Elastic constant C33, effective electron mass and density of crystals that contain selenium

Here are calculated values for 8 crystals that contain selenium, covering elastic constant C33, effective electron mass and density, obtained with PBEsol using GPAW 26.7.0.

| crystal | structure | C33 (GPa) | electron mass (mₑ) | density (g/cm³) |
|---|---|---|---|---|
| Na6SeS2 | I4/mmm | 53 | 0.26 | 2.2 |
| LiY3Se2S3 | P-62m | 46 | 0.55 | 2.9 |
| LiMg2AlSe4 | I-42m | 54 | 0.21 | 3.4 |
| Mg3Te2Se | I-4m2 | 47 | 0.19 | 3.7 |
| Ga2SiSe | I-42d | 96 | 0.07 | 4.4 |
| MgCd2Te2Se | P3m1 | 67 | 0.09 | 5.1 |
| Ga4SeC2S | I-4 | 161 | 0.26 | 5.1 |
| MgZnSe2 | R-3m | 133 | 0.22 | 5.3 |

There is a general tendency for the density to be higher where the elastic constant C33 is higher, with some exceptions. This does not hold for Na6SeS2 and LiY3Se2S3: the elastic constant C33 of Na6SeS2 is higher (53 GPa compared with 46 GPa), but its density is lower, 2.2 g/cm³ against 2.9 g/cm³. The elastic constant C33 spans from 46 GPa for LiY3Se2S3 up to 161 GPa for Ga4SeC2S.